We calculated lattice parameter c and mean nearest-neighbour distance for 11 crystals of the NiAs type with vdW-DF-cx, using SIESTA. The table gives the results.

<table>
<tr><th>crystal</th><th>c (Å)</th><th>mean nearest-neighbour distance (Å)</th></tr>
<tr><td>CuSn</td><td>5.01</td><td>2.61</td></tr>
<tr><td>NiTe</td><td>5.27</td><td>2.65</td></tr>
<tr><td>CoTe</td><td>5.30</td><td>2.61</td></tr>
<tr><td>NbN</td><td>5.55</td><td>2.20</td></tr>
<tr><td>PtTe</td><td>5.58</td><td>2.82</td></tr>
<tr><td>GaS</td><td>6.52</td><td>2.65</td></tr>
<tr><td>NbS</td><td>6.65</td><td>2.51</td></tr>
<tr><td>HfS</td><td>7.04</td><td>2.60</td></tr>
<tr><td>InSe</td><td>7.31</td><td>2.96</td></tr>
<tr><td>BaS</td><td>7.77</td><td>3.20</td></tr>
<tr><td>AlCu</td><td>8.22</td><td>2.60</td></tr>
</table>

Across these crystals, the lattice parameter c gives no clear indication of the mean nearest-neighbour distance. For NbN and PtTe, the lattice parameter c is nearly equal (5.55 Å, 5.58 Å), whereas the mean nearest-neighbour distance is clearly not (2.20 Å, 2.82 Å). BaS has the largest mean nearest-neighbour distance in the table, 3.20 Å. The smallest mean nearest-neighbour distance, 2.20 Å, belongs to NbN.